Data set on crystals that contain arsenic: formation energy, density, minimum direct gap and mean nearest-neighbour distance

In the table, 12 crystals that contain arsenic are listed together with their formation energy, density, minimum direct gap and mean nearest-neighbour distance, obtained from PBE+D3(BJ) calculations performed in GPAW 26.7.0.

| crystal | structure | formation energy (eV/atom) | density (g/cm³) | minimum direct gap (eV) | mean nearest-neighbour distance (Å) |
|---|---|---|---|---|---|
| B2AsN | Cmm2 | 0.130 | 3.366 | 0.33 | 1.585 |
| AsPSe3 | C2/m | -0.067 | 5.254 | 0.35 | 2.469 |
| CuBiAsCl | P3m1 | -0.186 | 5.936 | 0.72 | 2.448 |
| Bi5AsTe3Se3 | P3m1 | -0.191 | 8.106 | 0.23 | 2.963 |
| AsPBr4N2 | Cm | -0.204 | 3.327 | 2.18 | 1.959 |
| MoAsBr | R3m | -0.261 | 7.029 | 0.79 | 2.566 |
| Zn2AsBr | P2 | -0.360 | 5.252 | 0.50 | 2.417 |
| Al2AsP | Pmn2_1 | -0.496 | 3.085 | 1.37 | 2.385 |
| Al3AsP2 | P3m1 | -0.520 | 2.855 | 2.42 | 2.377 |
| SbAsI6 | R3 | -0.609 | 5.189 | 1.90 | 2.892 |
| AsHO3 | R-3 | -0.780 | 4.532 | 2.87 | 1.612 |
| As5P3O12 | P1 | -1.290 | 3.636 | 3.23 | 1.721 |

The densities roughly follow the mean nearest-neighbour distances, with the higher densities found mostly among the crystals of larger mean nearest-neighbour distance. A counterexample is Al2AsP, whose mean nearest-neighbour distance (2.385 Å) is larger than that of AsHO3 (1.612 Å) but whose density (3.085 g/cm³) is lower than the value for AsHO3 (4.532 g/cm³). The mean nearest-neighbour distances range from 1.585 Å for B2AsN to 2.963 Å for Bi5AsTe3Se3.